### Computed Fermi velocity and density of states near the Fermi level of selected crystals of space group R-3m

The table lists the Fermi velocity and density of states near the Fermi level of 6 crystals of space group R-3m, calculated with optB86b-vdW in VASP 6.6.1. The calculations used crystal structures that had been relaxed beforehand with r2SCAN. The column for mean atomic mass follows from the formula of each crystal and does not depend on the calculations.

| crystal | mean Fermi velocity (×10⁵ m/s) | DOS within 0.2 eV of the Fermi level (states/eV per atom) | mean atomic mass (u) |
|---|---|---|---|
| CoPdO2 | 5.132 | 0.2 | 49.3 |
| CoPtO2 | 5.626 | 0.2 | 71.5 |
| Ca2N | 4.606 | 0.3 | 31.4 |
| TaNbSi2 | 4.848 | 0.6 | 82.5 |
| TaNbAs2 | 4.785 | 0.9 | 105.9 |
| Y2C | 2.127 | 0.9 | 63.3 |

The Fermi velocity ranges from 2.127 ×10⁵ m/s for Y2C to 5.626 ×10⁵ m/s for CoPtO2. As a tendency, the Fermi velocity decreases as the density of states near the Fermi level increases, so crystals with a higher density of states near the Fermi level mostly show a lower Fermi velocity. TaNbSi2 goes against this tendency: its density of states near the Fermi level is higher than that of Ca2N (0.6 states/eV per atom against 0.3 states/eV per atom), yet its Fermi velocity is higher (4.848 ×10⁵ m/s against 4.606 ×10⁵ m/s).